# Calculated Grüneisen parameter, linear thermal expansion coefficient at 300 K and shear modulus for crystals of space group P4/mmm

The table lists the Grüneisen parameter, linear thermal expansion coefficient at 300 K and shear modulus of 10 crystals of space group P4/mmm, calculated with LDA in VASP 6.6.1.

| crystal | Grüneisen parameter at 300 K | linear thermal expansion at 300 K (×10⁻⁶/K) | shear modulus (GPa) |
|---|---|---|---|
| SrCaTe2 | 1.5 | 14.67 | 25.1 |
| MnFe | 2.2 | 8.75 | 171.4 |
| Sc2AsP | 1.5 | 9.51 | 64.3 |
| Mg4SiGe | 1.4 | 14.19 | 45.4 |
| Ba2SeS | 1.4 | 12.38 | 25.7 |
| TiAlN2 | 1.8 | 6.95 | 206.0 |
| AuPd | 2.5 | 10.47 | 54.3 |
| IrRu | 2.4 | 6.15 | 251.2 |
| K4SeS | 1.3 | 23.22 | 9.9 |
| NiIrSi4 | 1.7 | 7.90 | 54.7 |

Of the crystals listed, IrRu has the highest shear modulus, 251.2 GPa, and K4SeS has the lowest, 9.9 GPa. With some exceptions, the crystals with higher shear moduli are those with smaller linear thermal expansion coefficients at 300 K. MnFe and NiIrSi4 run against this tendency. Although the shear modulus of MnFe is higher, 171.4 GPa as against 54.7 GPa, its linear thermal expansion coefficient at 300 K (8.75 ×10⁻⁶/K) is larger than that of NiIrSi4 (7.90 ×10⁻⁶/K).